# Comparison of distance to the site's neighbours, change in volume per atom and maximum gap near the Fermi level across point defects in crystals that contain gallium

The table lists the distance to the site's neighbours, change in volume per atom and maximum gap near the Fermi level of 10 point defects in crystals that contain gallium, calculated with r2SCAN+rVV10 in the unnamed plane-wave code.

| crystal | crystal structure | defect | mean distance to neighbours (Å) | change in volume (%) | max. gap near the Fermi level (eV) |
|---|---|---|---|---|---|
| Ga3InO6 | Cm | 8.33% Si | 1.654 | 0.4 | 2.6 |
| ScAlGaInO6 | R3 | Si-doped, cell of 40 atoms | 1.832 | 0.1 | 3.6 |
| ScGa2InO6 | R3 | Al-doped, cell of 40 atoms | 1.971 | -1.9 | 3.5 |
| AlGa5N6 | P3m1 | Cd-doped, cell of 48 atoms | 2.143 | 1.4 | 2.2 |
| InGaZnO4 | R3m | Sb-doped, cell of 28 atoms | 2.274 | 1.9 | 1.0 |
| Ga6P5N | Cm | Cd-doped, cell of 36 atoms | 2.323 | 1.1 | 0.4 |
| ZnGaNO | Pca2_1 | Se-doped, cell of 32 atoms | 2.369 | 5.6 | 1.5 |
| Zn2GaCuS4 | I-42m | Ag-doped, cell of 32 atoms | 2.462 | 1.1 | 1.7 |
| GaCuSe2 | I-42d | Ru-doped, cell of 40 atoms | 2.478 | 0.8 | 0.4 |
| Ga3InTeS3 | P3m1 | Pb-doped, cell of 32 atoms | 2.937 | 1.9 | 0.4 |

For the 5 entries that contain oxygen, the mean maximum gap near the Fermi level comes to 2.4 eV. For the rest it is 1.0 eV. A larger maximum gap near the Fermi level generally goes with a smaller distance to the site's neighbours. The trend does not hold for Ag-doped Zn2GaCuS4 against Sb-doped InGaZnO4. Although Ag-doped Zn2GaCuS4 has a larger maximum gap near the Fermi level, 1.7 eV compared with 1.0 eV, its distance to the site's neighbours of 2.462 Å is larger than the 2.274 Å of Sb-doped InGaZnO4.